**The electron affinity, layer spacing, mean nearest-neighbour distance and band gap of sheets that contain hafnium**

This table collects calculated electron affinity, layer spacing, mean nearest-neighbour distance and band gap for 8 sheets that contain hafnium. The calculations were carried out in the unnamed code with PBE+D3(BJ).

| crystal | form | electron affinity (eV) | layer spacing (Å) | mean nearest-neighbour distance (Å) | band gap (eV) |
|---|---|---|---|---|---|
| ZrHfSn2S8 | 2 layers | 5.34 | 5.83 | 2.54 | 1.2 |
| HfS2 | 3 layers | 5.22 | 5.77 | 2.54 | 1.1 |
| Zr2HfSe6 | 3 layers | 5.21 | 6.06 | 2.67 | 0.3 |
| Hf3SeS5 | 2 layers | 5.15 | 5.86 | 2.55 | 0.9 |
| Hf3Se2S4 | 2 layers | 5.12 | 5.92 | 2.56 | 0.7 |
| Hf2Se3S | 3 layers | 5.11 | 6.05 | 2.61 | 0.4 |
| Hf3Se5S | 3 layers | 5.06 | 6.06 | 2.62 | 0.4 |
| HfSe2 | parallel, Se over Se | 5.05 | 6.70 | 2.67 | 0.4 |

Looking at the band gap, the two ends of the range are ZrHfSn2S8 at 1.2 eV and Zr2HfSe6 at 0.3 eV. Crystals whose mean nearest-neighbour distance is larger mostly turn out to have a smaller band gap.